Table of surface energy and band gap for films that contain selenium

In this round I calculated surface energy and band gap for 9 films that contain selenium using GPAW with PBEsol, and I list the values here.

\begin{tabular}{lrrrr}
\hline
crystal & crystal structure & film & surface energy (J/m²) & band gap (eV) \\
\hline
RuSe2(001) & Pa-3 & 5.9 Å & 1.15 & 0.477 \\
Zn3TeSeS(100) & Imm2 & 4.0 Å & 0.32 & 1.921 \\
Cd3Se2S(001) & Immm & 5.9 Å & 0.63 & 0.000 \\
MgCdSe2(010) & Pmn2\_1 & 8.5 Å & 0.35 & 2.106 \\
CsInSe3(100) & P2\_1/c & 8.0 Å & 0.11 & 1.748 \\
ZnSe2(110) & Pa-3 & 4.4 Å & 0.35 & 0.976 \\
ZnHgTeSe(11-20) & P3m1 & 8.6 Å & 0.22 & 1.146 \\
Zn2CdTe2Se(11-20) & P3m1 & 6.4 Å & 0.28 & 1.690 \\
Ge3SnTe2Se2(010) & Cm & 10.3 Å & 0.37 & 0.495 \\
\hline
\end{tabular}

- The surface energy ranges from 0.11 J/m² for CsInSe3(100) to 1.15 J/m² for RuSe2(001).
- Broadly, a crystal with a higher surface energy has a smaller band gap in these results.
- I note an exception in MgCdSe2(010) compared with ZnHgTeSe(11-20): its surface energy is higher (0.35 J/m² versus 0.22 J/m²), while its band gap is larger (2.106 eV versus 1.146 eV).